## Surface energy, band gap and electron affinity of films that contain gallium, calculated values

For 12 films that contain gallium, the surface energy, band gap and electron affinity were computed with PBEsol in GPAW 26.7.0. The table shows them.

```
crystal,crystal structure,film,surface energy (J/m²),band gap (eV),electron affinity (eV)
AlGaInP3(11-20),P3m1,7.9 Å,0.822,1.314,4.118
Ga2In3Sb5(100),C2,15.1 Å,0.635,0.552,4.193
AlGa2In2As5(010),Cm,6.2 Å,0.684,0.362,4.754
AlGa3Sb4(010),Cm,10.8 Å,0.579,0.461,4.155
Ga5SbAs4(010),Cm,8.2 Å,0.624,0.848,4.041
GaAlAs2(010),Pmc2_1,20.8 Å,0.706,1.118,3.977
GaBAs2(11-20),R3m,7.4 Å,0.570,0.603,4.440
GaBSb2(11-20),R3m,4.0 Å,0.478,0.888,4.159
Ga5Sb3As2(11-20),R3m,8.4 Å,0.545,0.697,4.020
Ga2Te3(11-20),R-3m,8.1 Å,0.266,0.761,4.500
GaAs(10-10),wurtzite,10.4 Å,0.585,0.986,3.951
NaLiGa2Te4(100),I-4,13.5 Å,0.329,1.514,3.828
```

The band gap is largest for NaLiGa2Te4(100) (1.514 eV) and smallest for AlGa2In2As5(010) (0.362 eV). There is a tendency for the electron affinity to be smaller in crystals whose band gap is larger. An exception is Ga2Te3(11-20): its band gap is larger than that of AlGa3Sb4(010) (0.761 eV against 0.461 eV), yet its electron affinity is larger (4.500 eV against 4.155 eV).